## Computed values of density, volume per atom and maximum atomic spin moment for crystals that contain chromium

The table below lists the density, volume per atom and maximum atomic spin moment of 14 crystals that contain chromium, calculated with LDA in CP2K 2026.2.

```
crystal    structure  density (g/cm³)  volume per atom (Å³)  max. spin moment of an atom (μB)
CrS2           Fd-3m            3.964                16.212                              2.37
Cr2S3            R-3            4.401                15.104                              2.60
CrAs       NiAs type            7.075                14.893                              2.45
CrGeTe3          R-3            6.334                26.607                              3.41
Cr2BiIBr2       Pmm2            6.430                25.811                              3.75
CrSiTe3          R-3            5.853                26.266                              3.42
CrSBr           Pmmn            4.343                20.894                              3.14
Cr2Se3           R-3            6.320                17.913                              2.84
CrInBr3       P2_1/c            5.224                25.842                              4.01
CrTe2          P-3m1            7.012                24.249                              2.97
CrGaS2Br2       Pmm2            4.433                21.578                              3.10
CrBrO           Pmmn            4.975                16.454                              3.04
TiCrO3           R3c            5.222                 9.404                              2.33
ZrCr2MoN4       P3m1            7.863                 9.165                              0.00
```

- Crystals with a larger maximum atomic spin moment tend to have a larger volume per atom as well.
- Comparing Cr2BiIBr2 with CrGeTe3 gives a counterexample. The maximum atomic spin moment is larger for Cr2BiIBr2 (3.75 μB against 3.41 μB), while the volume per atom is smaller (25.811 Å³ against 26.607 Å³).
- Another exception concerns CrSBr and CrTe2. Of the two, CrSBr has the larger maximum atomic spin moment, 3.14 μB as opposed to 2.97 μB. Its volume per atom, however, is smaller than that of CrTe2, at 20.894 Å³ against 24.249 Å³.
- Of the crystals in the table, 3 contain tellurium. Their mean volume per atom is 25.707 Å³, while that of the other crystals is 17.570 Å³.